For 7 crystals of three elements, we calculated the volume per atom and formation energy with SevenNet-l3i5, using SevenNet 0.13.0. The results are collected in the table.

```
crystal          volume per atom (Å³)  formation energy (eV/atom)
Fe2SiP (Pmc2_1)                 11.49                      -0.551
SrHfO3 (R-3)                    15.09                      -3.341
NaNbO3 (R-3)                    13.47                      -2.430
FeCoB2 (Pmc2_1)                  7.86                      -0.411
YSc2N3 (I4/mmm)                 12.73                      -1.808
GdLuO3 (Pnma)                   13.90                      -3.540
LaSc2S3 (Immm)                  20.28                      -1.946
```

Of all crystals in the table, LaSc2S3 has the largest volume per atom (20.28 Å³), and FeCoB2 has the smallest volume per atom (7.86 Å³). In most cases, the crystals whose formation energy is higher are those whose volume per atom is smaller. LaSc2S3 and GdLuO3 go against this tendency. The formation energy is -1.946 eV/atom for LaSc2S3 and -3.540 eV/atom for GdLuO3, so it is higher for LaSc2S3, but the volume per atom of LaSc2S3 is larger: 20.28 Å³ compared with 13.90 Å³.